The table below holds calculated values of maximum atomic spin moment and volume per atom for 9 crystals of three elements. All of them come from PBEsol runs in the unnamed plane-wave code.

```
crystal,structure,max. spin moment of an atom (μB),volume per atom (Å³)
HfMn5As4,Cm,3.0,14.48
Fe4Co3Pt,Cmmm,2.7,11.66
CoNiPt4,P4/mmm,2.0,13.63
NbCrN2,R-3m,1.7,9.43
ZrCuF6,Fm-3m,0.8,16.06
TiV3O8,C2/m,0.8,9.81
Ni3Ag4Ir,R3m,0.6,14.02
CuSO4,Pmn2_1,0.4,10.99
Al2Ni3Pt3,Fmmm,0.3,12.84
```

HfMn5As4 has the largest maximum atomic spin moment in the table, 3.0 μB, and Al2Ni3Pt3 the smallest, 0.3 μB. The table reveals no clear link between the maximum atomic spin moment and the volume per atom.